Worked example: transverse speed of sound, mean nearest-neighbour distance and Poisson's ratio of crystals of three elements

We look at 10 crystals of three elements. The table gives their transverse speed of sound, mean nearest-neighbour distance and Poisson's ratio. The values were calculated in UPET with PET-MAD-S 1.6. The mean atomic mass needs no calculation of the crystal. The formula is enough.

| crystal | transverse speed of sound (km/s) | mean atomic mass (u) | mean nearest-neighbour distance (Å) | Poisson's ratio |
|---|---|---|---|---|
| Mg3ScAg4 (Im-3m) | 2.207 | 68.7 | 2.894 | 0.314 |
| CsK3Se6 (Cm) | 1.587 | 72.4 | 2.789 | 0.254 |
| ZrHfRe4 (P6_3mc) | 1.580 | 169.1 | 2.739 | 0.382 |
| NaSnP (P6_3mc) | 2.638 | 57.6 | 2.715 | 0.213 |
| InCu4Sn (F-43m) | 1.838 | 81.3 | 2.655 | 0.357 |
| VPdPt (Pmmn) | 2.540 | 117.5 | 2.655 | 0.310 |
| InCuTe2 (P3m1) | 1.697 | 108.4 | 2.649 | 0.332 |
| Y3Sc4N7 (R-3m) | 5.211 | 38.9 | 2.316 | 0.175 |
| Hf2SN2 (P6_3/mmc) | 2.519 | 83.4 | 2.251 | 0.337 |
| InB2N3 (Cmc2_1) | 5.505 | 29.7 | 1.683 | 0.257 |

The Poisson's ratio ranges from 0.175 for Y3Sc4N7 to 0.382 for ZrHfRe4. As a rule, the mean atomic mass is higher in the crystals whose Poisson's ratio is higher. The rule is not strict. InCu4Sn has a higher Poisson's ratio than VPdPt (0.357 against 0.310). Yet its mean atomic mass is lower: 81.3 u against 117.5 u. The tendency fails for InB2N3 and NaSnP too. For InB2N3, the Poisson's ratio is 0.257. For NaSnP, it is 0.213. So InB2N3 has the higher Poisson's ratio. But the mean atomic mass of InB2N3 is 29.7 u, and that of NaSnP is 57.6 u. The mean atomic mass of InB2N3 is therefore lower.